Below are maximum gap near the Fermi level and maximum atomic spin moment for 6 point defects in crystals that contain titanium. They come from calculations with WC, carried out in GPAW 26.7.0. All structures had first been relaxed using r2SCAN.

| crystal | crystal structure | defect | max. gap near the Fermi level (eV) | max. spin moment of an atom (μB) |
|---|---|---|---|---|
| SrTi2PbO6 | Pmm2 | 8.33% N | 1.055 | 0.219 |
| HfTiAl4O10 | Amm2 | 10% N | 2.121 | 0.241 |
| Li2Ti6O13 | C2/m | 7.69% N | 1.905 | 0.260 |
| BaTiSi3O9 | P-6c2 | Li interstitial, cell of 29 atoms | 3.503 | 0.658 |
| MgTiO3 | – | Ti-on-Mg antisite, sheet, cell of 30 atoms | 2.617 | 0.704 |
| TiSiO4 | F-43m | V-doped, cell of 24 atoms | 2.788 | 0.720 |

V-doped TiSiO4 has the largest maximum atomic spin moment here, at 0.720 μB, and SrTi2PbO6 with 8.33% N the smallest, at 0.219 μB. There is a tendency for maximum gap near the Fermi level and maximum atomic spin moment to go up together, with some exceptions. Compare HfTiAl4O10 with 10% N and Li2Ti6O13 with 7.69% N: maximum gap near the Fermi level 2.121 eV and 1.905 eV, maximum atomic spin moment 0.241 μB and 0.260 μB. Here the crystal with the larger maximum gap near the Fermi level has the smaller maximum atomic spin moment, against the trend.